Listed here are 16 crystals of space group C2/m together with their band gap and effective electron mass, each obtained from an LDA calculation in CP2K. Before these calculations, the structures were relaxed with PBEsol.

| crystal | band gap (eV) | electron mass (mₑ) |
|---|---|---|
| YSc3Al2N6 | 0.350 | 0.21 |
| Y5InN6 | 0.502 | 0.24 |
| Sc3Al2InN6 | 0.717 | 0.25 |
| Sc2GaN3 | 0.609 | 0.31 |
| YSc2Al3N6 | 0.813 | 0.34 |
| Y2Sc2InN5 | 0.653 | 0.35 |
| Al2Ga2SiO8 | 3.240 | 0.38 |
| Sc2InN3 | 0.900 | 0.40 |
| Sc4AlInN6 | 0.842 | 0.40 |
| Sc4GaInN6 | 0.929 | 0.41 |
| ScInN2 | 1.367 | 0.43 |
| Sc3In2N5 | 1.303 | 0.47 |
| NaSc2AgO4 | 2.268 | 0.49 |
| Rb2GeSe3 | 1.211 | 0.88 |
| VInCd2O6 | 1.077 | 1.00 |
| ScAlO3 | 4.057 | 1.28 |

The effective electron mass and the band gap tend to rise together: a larger effective electron mass usually comes with a larger band gap. VInCd2O6 goes against this trend. Its effective electron mass is larger than that of Al2Ga2SiO8, 1.00 mₑ against 0.38 mₑ. Yet its band gap is smaller, 1.077 eV against 3.240 eV.